**The mean nearest-neighbour distance and ionisation energy of sheets that contain chlorine from calculation**

For 6 sheets that contain chlorine, the table gives the mean nearest-neighbour distance and ionisation energy as calculated with optB88-vdW in SIESTA.

```
crystal                             form  mean nearest-neighbour distance (Å)  ionisation energy (eV)
CaCl2      parallel, Cl over a deeper Cl                                2.753                    8.14
ZrHfP2ICl                   single layer                                2.633                    5.81
FeCl3                           2 layers                                2.411                    7.34
NbS2Cl2                     single layer                                2.362                    5.69
ZrSnN2Cl2                   single layer                                2.349                    7.33
InClO                       single layer                                2.310                    7.89
```

Among these crystals, CaCl2 has the largest mean nearest-neighbour distance, at 2.753 Å, and InClO the smallest mean nearest-neighbour distance, at 2.310 Å. In this set, the mean nearest-neighbour distance does not follow the ionisation energy in any clear way.